**Table of electron affinity, band gap and mean nearest-neighbour distance for films that contain nitrogen**

The electron affinity, band gap and mean nearest-neighbour distance of 6 films that contain nitrogen follow. They were calculated with the unnamed plane-wave code, using PBE.

```
crystal            crystal structure                     film  electron affinity (eV)  band gap (eV)  mean nearest-neighbour distance (Å)
AlN(110)                 zinc blende                   13.9 Å                   2.955          2.653                                1.873
Lu2Si3N4O3(100)              P-42_1m                    7.6 Å                   3.227          1.254                                1.731
ScInN2(11-20)                   P3m1                    8.9 Å                   3.369          1.223                                2.083
Al6GaIn2N9(11-20)                  –  10 Å, Ga at the surface                   4.123          1.393                                1.902
Al2PN(11-20)                    P3m1                   12.2 Å                   4.178          0.768                                1.997
GaIn3N4(010)                      Cm                    7.0 Å                   4.743          0.658                                2.022
```

AlN(110) has the largest band gap in the table, 2.653 eV. GaIn3N4(010) has the smallest band gap, 0.658 eV. The band gap and the electron affinity tend to move in opposite directions. A larger band gap usually comes with a smaller electron affinity. An exception: Al6GaIn2N9(11-20) has a larger band gap than Lu2Si3N4O3(100) (1.393 eV against 1.254 eV). Its electron affinity is larger all the same (4.123 eV against 3.227 eV).